## Crystals that contain lithium: mean nearest-neighbour distance, density and band gap

None of the numbers in this table were measured. They are the mean nearest-neighbour distance, density and band gap of 8 crystals that contain lithium, computed with RPBE in SIESTA.

```
crystal     structure  mean nearest-neighbour distance (Å)  density (g/cm³)  band gap (eV)
LiY6Ag          P-6m2                                3.419             4.52           0.00
BaLiAs          P-6m2                                2.962             4.21           0.73
LiAg2           P-62m                                2.748             7.17           0.00
LiAu        NiAs type                                2.687             8.86           0.00
Li3As        P6_3/mmc                                2.603             2.34           0.73
Na2LiSc3S6       P2/m                                2.574             2.73           0.16
Li2BiAsF12        P-1                                1.957             4.00           2.12
LiAlO2       P4_12_12                                1.837             2.46           4.52
```

As a rule of thumb, the density runs against the band gap here. A crystal whose band gap is larger mostly has a density that is lower. The tendency does not hold everywhere. Compared with Na2LiSc3S6, BaLiAs has a larger band gap (0.73 eV against 0.16 eV) but a higher density (4.21 g/cm³ against 2.73 g/cm³).